Using GPAW at the WC level, the density, formation energy, band gap and lattice parameter a were worked out for 9 crystals of space group I-4m2, as the table shows. It should be kept in mind that such calculations could not settle whether all of these crystals were makeable, as some existed only on paper.

\begin{tabular}{lrrrr}
\hline
crystal & density (g/cm³) & formation energy (eV/atom) & band gap (eV) & a (Å) \\
\hline
In3Sb2P & 5.5 & -0.087 & 0.0 & 4.450 \\
In3Sb2As & 5.7 & -0.103 & 0.0 & 4.509 \\
Cd2HgTe2Se & 6.5 & -0.349 & 0.0 & 4.514 \\
Al3P2N & 2.6 & -0.668 & 0.8 & 3.642 \\
CeGa3Pt & 9.7 & -0.684 & 0.0 & 4.169 \\
Mg2HgTe2Se & 5.2 & -0.714 & 0.8 & 4.506 \\
YGa3Pt & 9.1 & -0.726 & 0.0 & 4.061 \\
SrCu4PbO4 & 7.0 & -0.998 & 1.3 & 5.422 \\
ScTaO4 & 6.1 & -3.234 & 2.7 & 3.927 \\
\hline
\end{tabular}

The formation energy and the band gap tended to move in opposite directions in this table. One exception was Al3P2N compared with YGa3Pt. Its formation energy was higher, at -0.668 eV/atom versus -0.726 eV/atom, but its band gap, at 0.8 eV, was larger than the 0.0 eV of YGa3Pt. The formation energy ranged from -3.234 eV/atom for ScTaO4 to -0.087 eV/atom for In3Sb2P.